Energy above the bulk, band gap and mean nearest-neighbour distance of sheets that contain tellurium

The values in the table were obtained from vdW-DF-cx calculations in SIESTA 5.4.2 and cover the energy above the bulk, band gap and mean nearest-neighbour distance of 9 sheets that contain tellurium.

```
crystal              form  energy above the bulk (J/m²)  band gap (eV)  mean nearest-neighbour distance (Å)
Pt3Te2Se4    single layer                          0.60            0.0                               2.5972
GeSb2Te3Se   single layer                          0.44            0.7                               2.9441
MoTeSe       single layer                          0.42            1.3                               2.6230
SnTeS            2 layers                          0.42            0.0                               2.7665
MoTe2            2 layers                          0.40            1.0                               2.7435
SnBiSbTe4    single layer                          0.40            0.8                               3.0937
GeSb2Te2Se2  single layer                          0.39            0.2                               2.8843
MnBi2Te4         2 layers                          0.35            0.7                               2.9996
La2TeI2      single layer                          0.28            0.0                               3.2009
```

The energy above the bulk ranged from 0.28 J/m² for La2TeI2 to 0.60 J/m² for Pt3Te2Se4, so these two crystals had the lowest and the highest energy above the bulk in the set. A larger mean nearest-neighbour distance tended to go with a lower energy above the bulk in this set. The tendency did not hold for GeSb2Te3Se and MoTe2. Although the mean nearest-neighbour distance of GeSb2Te3Se was larger (2.9441 Å, compared with 2.7435 Å), its energy above the bulk came out higher (0.44 J/m², compared with 0.40 J/m²). A mean energy above the bulk of 0.46 J/m² was found for the 4 crystals that contain selenium, and one of 0.37 J/m² for all others.